## Calculated volume per atom and longitudinal speed of sound for a set of crystals that contain niobium

I calculated the volume per atom and longitudinal speed of sound of 8 crystals that contain niobium with revPBE in SIESTA. The results are in the table. Unlike the other columns, the mean atomic mass follows directly from the formula.

| crystal | structure | volume per atom (Å³) | mean atomic mass (u) | longitudinal speed of sound (km/s) |
|---|---|---|---|---|
| NbSF2 | P4/mmm | 20.095 | 41 | 6.88 |
| TaNb | Cmmm | 18.496 | 137 | 4.49 |
| TaNb | CsCl type | 18.469 | 137 | 4.51 |
| NbW | Cmmm | 17.184 | 138 | 5.01 |
| NbIr3 | Cu3Au type | 15.210 | 167 | 5.60 |
| NbRh3 | Cu3Au type | 14.953 | 100 | 6.27 |
| NbC | rock salt | 11.395 | 52 | 8.59 |
| TiNbC2 | P4/mmm | 10.916 | 41 | 9.33 |

The longitudinal speed of sound ranges from 4.49 km/s for TaNb (Cmmm) to 9.33 km/s for TiNbC2. There is a tendency for the mean atomic mass to be lower in crystals whose longitudinal speed of sound is higher. Not every pair follows the tendency. NbIr3 has a higher longitudinal speed of sound than TaNb (Cmmm) (5.60 km/s against 4.49 km/s), yet its mean atomic mass of 167 u is higher than the 137 u of TaNb (Cmmm).